## A table of crystals that contain zirconium with their effective electron mass and band gap

The table covers 6 crystals that contain zirconium. Its columns give the effective electron mass and band gap, computed with LDA in SIESTA. The calculations used structures already relaxed with a different method, r2SCAN+D3(BJ). The mean atomic mass is not a calculated result. It follows directly from the formula.

```
crystal     structure  electron mass (mₑ)  mean atomic mass (u)  band gap (eV)
Zr2PtS6         P-31m               0.956                    63          1.100
Zr4HfPtS12       C2/m               0.696                    62          0.790
ZrS2        CdI2 type               0.604                    52          0.718
ZrPtS4           P2/m               0.422                    69          0.570
ZrHfTiS6           R3               0.612                    57          0.399
ZrHf3Se8          P-1               0.441                   105          0.359
```

Zr2PtS6 has the largest band gap in the table, at 1.100 eV. ZrHf3Se8 has the smallest band gap, at 0.359 eV. On the whole, a crystal with a larger effective electron mass also has a larger band gap. This is a tendency, not a law. ZrHfTiS6 is an exception. Its effective electron mass is larger than that of ZrS2 (0.612 mₑ against 0.604 mₑ). Yet its band gap is smaller: 0.399 eV against 0.718 eV. With 0.604 mₑ and 0.612 mₑ, ZrS2 and ZrHfTiS6 are nearly level in effective electron mass. In band gap they differ clearly: 0.718 eV against 0.399 eV. For the 3 crystals that contain platinum, the band gap averages 0.820 eV. For all the others it averages 0.492 eV.

Band gaps from LDA are usually smaller than measured ones.